**Calculated density, mean nearest-neighbour distance and formation energy of crystals that contain nitrogen**

The table lists the density, mean nearest-neighbour distance and formation energy of 14 crystals that contain nitrogen, calculated with MACE-MPA-0 in MACE. Unlike the other columns, the mean atomic mass does not come from the calculations but from the formula.

```
crystal,structure,density (g/cm³),mean nearest-neighbour distance (Å),formation energy (eV/atom),mean atomic mass (u)
ScAlN2,P-3m1,4.15,2.1393,-1.525,24.99
Ba3CaZn2N4,Amm2,4.92,2.1283,-0.475,63.89
ZrNbCrN3,P3m1,7.35,2.1559,-1.025,46.36
Hf3AlN,Cmcm,11.52,2.3657,-0.984,115.29
GaAlN2,R3m,4.64,1.9144,-0.988,31.18
Ge3Sn3N8,C2,6.03,1.9065,0.115,49.01
TiCr3Mo4N8,P3m1,7.70,2.1072,-0.558,43.73
Al2InN3,P-3m1,5.86,2.1195,-0.646,35.13
Zr3Ti3CrN7,Cm,6.29,2.1265,-1.514,40.52
HfW2MoN4,P-3m1,13.74,2.2031,-0.500,87.27
Al5InN6,Cm,4.03,1.9158,-1.172,27.81
ScIn2N3,Cc,5.62,2.1307,-0.531,52.77
In5P3N2,R3m,5.26,2.3382,0.019,69.50
ZrHfTi2N4,C2/m,8.10,2.1764,-1.744,52.68
```

A higher mean atomic mass mostly goes with a larger mean nearest-neighbour distance. Compare Ge3Sn3N8 and ScAlN2: mean atomic mass 49.01 u and 24.99 u, mean nearest-neighbour distance 1.9065 Å and 2.1393 Å. Despite the higher mean atomic mass, Ge3Sn3N8 has the smaller mean nearest-neighbour distance.